For 9 crystals of the Cu3Au type, the lattice parameter a, density and formation energy were obtained from PBE calculations carried out with SIESTA 5.4.2, and the results are collected in the following table.

| crystal | a (Å) | density (g/cm³) | formation energy (eV/atom) |
|---|---|---|---|
| NiCu3 | 3.593 | 8.93 | 0.03 |
| NiMo3 | 3.873 | 9.91 | 0.11 |
| TaRh3 | 3.895 | 13.76 | -0.61 |
| Ta3Ni | 4.042 | 15.12 | 0.09 |
| Li3Cd | 4.175 | 3.04 | -0.18 |
| LuAl3 | 4.180 | 5.82 | -0.42 |
| Nb3Sn | 4.233 | 8.70 | -0.05 |
| AgSb3 | 4.714 | 7.50 | 0.29 |
| K3Ag | 5.636 | 2.09 | 0.10 |

- The lattice parameter a ranges from 3.593 Å for NiCu3 to 5.636 Å for K3Ag.
- As a rule, those crystals whose density is higher have a lattice parameter a that is smaller.
- Not every crystal fits. Ta3Ni has a higher density than NiCu3 (15.12 g/cm³ against 8.93 g/cm³), but a larger lattice parameter a (4.042 Å against 3.593 Å).
- The 3 crystals that contain nickel have a mean lattice parameter a of 3.836 Å, compared with 4.472 Å for the others.